### Crystals of two elements, elastic constant C44, Fermi velocity, Young's modulus and density of states near the Fermi level from calculation

For 11 crystals of two elements, elastic constant C44, Fermi velocity, Young's modulus and density of states near the Fermi level were computed at the r2SCAN+SOC level using the unnamed plane-wave code and are summarized in the table.

```
crystal,structure,C44 (GPa),mean Fermi velocity (×10⁵ m/s),Young's modulus (GPa),DOS within 0.2 eV of the Fermi level (states/eV per atom)
NbC,rock salt,175.83,8.422,514.1,0.4
HfN,rock salt,125.38,11.004,415.1,0.3
ZrIr3,Cu3Au type,209.62,4.978,410.1,0.7
AlRu,CsCl type,135.19,5.724,300.3,0.7
TiRu,CsCl type,92.01,6.662,298.7,0.2
Al2Mo,P6/mmm,66.05,3.981,200.9,0.5
LaPd3,Cu3Au type,49.95,7.906,127.0,0.2
InP,rock salt,34.50,6.968,110.7,0.5
InAs,rock salt,22.87,7.677,86.7,0.5
InSb,rock salt,12.65,9.549,57.2,0.6
NaBi,P4/mmm,10.47,9.590,32.1,0.3
```

The Young's modulus of NbC, 514.1 GPa, is the maximum of the set. The minimum, 32.1 GPa, belongs to NaBi. A higher Young's modulus is mostly accompanied by a higher elastic constant C44. NbC deviates from this trend: its Young's modulus (514.1 GPa) exceeds that of ZrIr3 (410.1 GPa), yet its elastic constant C44 (175.83 GPa) is lower than that of ZrIr3 (209.62 GPa). The Young's modulus averages 84.9 GPa over the 3 entries that contain indium and 287.3 GPa over all other entries.